Below are 15 films with (110) faces. For each one the table gives the work function, surface energy and density of states near the Fermi level, as calculated with PBEsol in Quantum ESPRESSO 7.5.

| crystal | crystal structure | film | work function (eV) | surface energy (J/m²) | DOS within 0.2 eV of the Fermi level (states/eV per atom) |
|---|---|---|---|---|---|
| Ta2W2Mo3(110) | C2/m | 4.4 Å | 4.486 | 3.4 | 0.983 |
| V(110) | bcc | 16.7 Å | 4.864 | 2.7 | 1.646 |
| AlRu(110) | CsCl type | 10.5 Å | 4.813 | 2.6 | 0.967 |
| Co3Pd2(110) | I4/mmm | 3.7 Å | 4.901 | 2.2 | 1.296 |
| NbC(110) | zinc blende | 8.5 Å | 4.011 | 2.2 | 0.435 |
| Hf2Ni3Si4(110) | Cmce | 4.8 Å | 4.519 | 2.2 | 0.590 |
| Cu(110) | fcc | 8.8 Å | 4.474 | 1.9 | 0.295 |
| MnNiSb(110) | half-Heusler | 10.3 Å | 4.524 | 1.4 | 0.343 |
| V5S4(110) | I4/m | 6.3 Å | 3.670 | 1.1 | 1.026 |
| NiO(110) | rock salt | 5.8 Å | 4.796 | 1.0 | 0.831 |
| TaReTe2S2(110) | Imm2 | 5.1 Å | 4.832 | 0.6 | 0.776 |
| BaCa(110) | CsCl type | 13.1 Å | 2.473 | 0.4 | 1.680 |
| AgSe(110) | zinc blende | 10.3 Å | 5.804 | 0.3 | 0.869 |
| Ti2SnBrN3(110) | P4/mmm | 8.6 Å | 4.407 | -0.2 | 0.283 |
| AuW(110) | CsCl type | 18.1 Å | 5.147 | -0.2 | 1.036 |

No clear pattern connects density of states near the Fermi level with work function across the table. V5S4(110) and AuW(110) have nearly the same density of states near the Fermi level (1.026 states/eV per atom and 1.036 states/eV per atom), but their work function differs clearly: 3.670 eV against 5.147 eV. For work function, the extremes are AgSe(110) (5.804 eV), with the largest value, and BaCa(110) (2.473 eV), with the smallest value.